# A table of crystals that contain tin with their effective electron masses

We calculated the effective electron masses of 10 crystals that contain tin with mBJ in VASP 6.6.1, and the table collects the results. The structures used here had first been relaxed with PBEsol. Unlike the other columns, the mean atomic mass comes directly from the formula, not from the calculations.

```
crystal           mean atomic mass (u)  electron mass (mₑ)
OsSnO (Pmn2_1)                     108                0.72
TiSnPb2O6 (Pmm2)                    68                0.66
Sr2HfSnO6 (I4/m)                    57                0.53
SnO2 (P3_221)                       50                0.47
CaMgSnO4 (I4mm)                     35                0.42
Si2SnCO8 (Imm2)                     26                0.40
Tl2SnSe3 (P-1)                     127                0.37
SiGeSn2O8 (I-4)                     39                0.30
SnPb2O6 (C2/m)                      70                0.20
SiGe4Sn (C2)                        73                0.11
```

In this table, the mean atomic mass and the effective electron mass show no clear relation. The 3 crystals that contain silicon have a mean effective electron mass of 0.27 mₑ, the others one of 0.48 mₑ.